Below are calculated elastic constant C11, Debye temperature and shear modulus for 12 crystals of three elements. The values come from MACE-MPA-0 calculations run in MACE.

\begin{tabular}{lrrr}
\hline
crystal & C11 (GPa) & elastic Debye temperature (K) & shear modulus (GPa) \\
\hline
TaNb4N5 (I4/mmm) & 421 & 439 & 79 \\
Fe3Ni4Pt (P4/mmm) & 342 & 426 & 89 \\
HfWN2 (P-3m1) & 356 & 407 & 109 \\
TaMnP2 (P-3m1) & 216 & 425 & 84 \\
CsPt2S3 (R-3m) & 77 & 175 & 16 \\
Ca3SnO (Pm-3m) & 106 & 402 & 44 \\
MnFePt6 (P4/mmm) & 330 & 307 & 91 \\
HfNiGe (P4/nmm) & 220 & 334 & 69 \\
HoScSb2 (R-3m) & 114 & 262 & 39 \\
NbAl5Pt2 (I4/mmm) & 198 & 378 & 67 \\
Ba3Bi2O6 (I4/mmm) & 143 & 271 & 34 \\
KNbO3 (R3m) & 178 & 362 & 29 \\
\hline
\end{tabular}

Across the table, elastic constant C11 and shear modulus largely rise together. TaNb4N5 has a higher elastic constant C11 than MnFePt6, 421 GPa against 330 GPa, but a lower shear modulus, 79 GPa against 91 GPa. This runs against the trend. The highest elastic constant C11 belongs to TaNb4N5 and the lowest elastic constant C11 to CsPt2S3.